**Worked example: extinction coefficient at 589 nm, band gap and reflectance at 589 nm of crystals of space group P4/mmm**

The following table collects the extinction coefficient at 589 nm, band gap and reflectance at 589 nm for 8 crystals of space group P4/mmm. Every entry comes from a calculation with mTASK in VASP. The atomic positions and cell shapes were taken from a relaxation with r2SCAN.

```
crystal    extinction coefficient at 589 nm  band gap (eV)  reflectance at 589 nm (%)
CaMg2BiN                              0.484           0.87                      27.68
CaMg2SbN                              0.448           1.25                      25.98
CaMg2AsN                              0.216           1.44                      23.48
CdHgS2                                0.199           0.00                      23.20
CaMg2PN                               0.153           1.72                      21.88
SrCaZr2O6                             0.000           4.90                       9.35
SrCaSn2O6                             0.000           3.09                       7.89
SrCaRu2O6                             0.435           0.00                       5.92
```

In the sequence CaMg2PN 1.72 eV, CaMg2AsN 1.44 eV, CaMg2SbN 1.25 eV, CaMg2BiN 0.87 eV, only one element is replaced by the next one down its group, and each step lowers the band gap. In most rows, the band gap is smaller when the extinction coefficient at 589 nm is higher. This is a tendency rather than a strict rule.

Compare CaMg2SbN and CdHgS2. CaMg2SbN has the higher extinction coefficient at 589 nm, 0.448 against 0.199. But its band gap, 1.25 eV, is larger than the 0.00 eV of CdHgS2. Among the crystals, 3 contain oxygen. Their band gap averages 2.66 eV, and that of the other crystals averages 1.06 eV.